For 9 films that contain lead we calculated the band gap and electron affinity with HSE06@PBE in GPAW 26.7.0, and the results are in the table below. The crystal structures had been relaxed with rev-vdW-DF2 before these calculations.

```
crystal                            film  band gap (eV)  electron affinity (eV)
Pb2Cl3F(001)      9 Å, F at the surface          4.847                    2.27
PbCl2(001)       9 Å, Cl at the surface          4.380                    3.08
Pb2BrCl3(001)    9 Å, Br at the surface          4.067                    3.17
PbSnS2(110)     12 Å, Pb at the surface          1.575                    2.91
MgSn2PbS4(110)  12 Å, Mg at the surface          1.446                    3.02
PbSe(110)       13 Å, Pb at the surface          1.369                    3.68
SnPb2Se3(110)   13 Å, Sn at the surface          1.284                    4.01
GePb2Se3(110)   13 Å, Ge at the surface          1.033                    4.56
CdPb2Se3(110)   13 Å, Cd at the surface          0.695                    4.73
```

There is a rough trend that the electron affinity is smaller where the band gap is larger. PbCl2(001) and PbSnS2(110) go the other way. Although the band gap of PbCl2(001) (4.380 eV) is larger than that of PbSnS2(110) (1.575 eV), the electron affinity of PbCl2(001) (3.08 eV) is larger than that of PbSnS2(110) (2.91 eV). CdPb2Se3(110) comes out with the largest electron affinity, at 4.73 eV, while Pb2Cl3F(001) has the smallest electron affinity, at 2.27 eV.